Results for films that contain hafnium: electron affinity, surface energy and minimum direct gap

The table below lists the electron affinity, surface energy and minimum direct gap of 8 films that contain hafnium. All values were calculated with PBEsol in GPAW 26.7.0.

```
crystal         crystal structure    film  electron affinity (eV)  surface energy (J/m²)  minimum direct gap (eV)
HfSO(001)                   P2_13   5.7 Å                    3.23                   1.38                     2.67
SrHf2PbO6(100)              I-42m  11.4 Å                    2.80                   1.28                     2.93
HfSnO4(010)                  Cmmm  13.7 Å                    5.58                   1.24                     1.88
HfTiO4(001)                  C2/m  14.5 Å                    3.97                   0.95                     3.28
HfSnS3(010)                  Pnma   3.7 Å                    4.27                   0.42                     2.04
HfMoO5(100)                Pmn2_1   7.7 Å                    5.10                   0.36                     2.22
HfTiSe4(110)             I4_1/amd   6.2 Å                    5.11                   0.23                     0.89
Cs2HfCl6(111)               Fm-3m  17.8 Å                    2.66                   0.06                     4.16
```

The minimum direct gap is largest for Cs2HfCl6(111) (4.16 eV). It is smallest for HfTiSe4(110) (0.89 eV). On the whole, the crystals with the larger minimum direct gap are those with the smaller electron affinity. Compare HfSnO4(010) with HfTiSe4(110). The minimum direct gap is 1.88 eV for HfSnO4(010) and 0.89 eV for HfTiSe4(110). The electron affinity, however, is 5.58 eV for HfSnO4(010) and 5.11 eV for HfTiSe4(110), so it is larger for HfSnO4(010).